### Effective hole mass, effective electron mass and Young's modulus of crystals that contain oxygen

Table 1 lists the effective hole mass, effective electron mass and Young's modulus of 10 crystals that contain oxygen, calculated at the PBE level with CP2K.

| crystal | hole mass (mₑ) | electron mass (mₑ) | Young's modulus (GPa) |
|---|---|---|---|
| BaCaO2 (P-6m2) | 0.8 | 0.627 | 74.29 |
| AlAuO2 (R-3m) | 0.5 | 0.517 | 189.94 |
| ScPb2SbO6 (Fm-3m) | 0.6 | 0.317 | 175.61 |
| SrO (rock salt) | 0.8 | 0.543 | 137.84 |
| HfSi2SnO8 (Immm) | 1.7 | 0.322 | 312.77 |
| SrCaO2 (P-6m2) | 0.8 | 0.745 | 116.46 |
| ZrGeO4 (Cmmm) | 1.8 | 0.322 | 257.77 |
| LiTa2AgO6 (R32) | 2.1 | 0.577 | 199.11 |
| SiGeSn2O8 (Immm) | 1.6 | 0.183 | 263.75 |
| WO3 (P6/mmm) | 1.9 | 0.261 | 285.60 |

With few exceptions, the Young's modulus is lower where the effective electron mass is larger. Exceptions do occur. HfSi2SnO8 has a larger effective electron mass than SiGeSn2O8 (0.322 mₑ against 0.183 mₑ), yet its Young's modulus is higher (312.77 GPa against 263.75 GPa). ScPb2SbO6 and HfSi2SnO8 have nearly the same effective electron mass (0.317 mₑ and 0.322 mₑ) but clearly different Young's moduli (175.61 GPa and 312.77 GPa).